**Bulk modulus, shear modulus, Poisson's ratio and lattice parameter b of crystals of space group Pm that contain sulfur**

This brief covers 8 crystals of space group Pm that contain sulfur. For each, it gives bulk modulus, shear modulus, Poisson's ratio and lattice parameter b. The values come from LDA calculations run in CP2K.

```
crystal       bulk modulus (GPa)  shear modulus (GPa)  Poisson's ratio   b (Å)
ZrTiS6                      49.3                27.27           0.2664  3.4527
CdCoSb2S2                   90.5                35.63           0.3259  3.7256
Cd4Te2SeS                   50.7                14.90           0.3661  4.3706
Ga4TeSeS2                   27.4                10.52           0.3298  3.7871
Al4TeSeS2                   34.5                13.28           0.3293  3.7654
GeSnS2                      47.0                27.94           0.2521  3.7832
Cd4TeSeS2                   56.5                17.01           0.3633  4.2591
InBi2SbTe4S2                37.1                18.86           0.2829  4.1526
```

The lattice parameter b and the Poisson's ratio tend to rise together. Crystals with a larger lattice parameter b mostly have a higher Poisson's ratio. Not every pair fits. For GeSnS2, the lattice parameter b is 3.7832 Å, larger than the 3.7256 Å of CdCoSb2S2. Its Poisson's ratio of 0.2521 is lower than the 0.3259 of CdCoSb2S2. For lattice parameter b, Cd4Te2SeS leads with 4.3706 Å. ZrTiS6 comes last with 3.4527 Å. Compare Ga4TeSeS2 and GeSnS2. Their lattice parameters b are 3.7871 Å and 3.7832 Å, nearly equal. Their Poisson's ratios are 0.3298 and 0.2521, clearly apart. Of the crystals listed, 5 contain tellurium. On average, their lattice parameter b is 4.0670 Å. For the others it is 3.6538 Å.